### Computed maximum atomic spin moment and elastic constant C44 for crystals of space group Fm-3m

Below are 10 crystals of space group Fm-3m with their maximum atomic spin moment and elastic constant C44. All values were calculated with PBE in the unnamed plane-wave code.

| crystal | max. spin moment of an atom (μB) | C44 (GPa) |
|---|---|---|
| Cs2TlMoF6 | 1.693 | 6 |
| ZrNiF6 | 1.696 | 18 |
| MnFeCo6 | 2.615 | 124 |
| Sr2HfFeO6 | 1.561 | 86 |
| Cs2ZnMoF6 | 1.085 | 0 |
| KHf2TiO6 | 1.259 | 55 |
| Cs2MoCl6 | 1.337 | 5 |
| MnFePd6 | 3.926 | 90 |
| Cs2NaMoF6 | 1.706 | 19 |
| CaLaFe2O6 | 2.584 | 91 |

MnFePd6 has the largest maximum atomic spin moment in the table, at 3.926 μB, and Cs2ZnMoF6 the smallest, at 1.085 μB. The table suggests that the maximum atomic spin moment tends to be larger in crystals whose elastic constant C44 is higher, at least as a rule.

Take KHf2TiO6 and Cs2TlMoF6, which do not fit: the elastic constant C44 of KHf2TiO6 is higher (55 GPa, against 6 GPa for Cs2TlMoF6), whilst its maximum atomic spin moment is smaller (1.259 μB, against 1.693 μB). The same happens with Sr2HfFeO6 and ZrNiF6. Sr2HfFeO6 has the higher elastic constant C44, at 86 GPa compared with 18 GPa, and yet its maximum atomic spin moment is smaller, at 1.561 μB compared with 1.696 μB for ZrNiF6. If you take the 4 crystals that contain iron, their mean maximum atomic spin moment comes to 2.671 μB, against 1.463 μB for the remainder. The calculations don't establish that all of these crystals can be made. Some are purely hypothetical.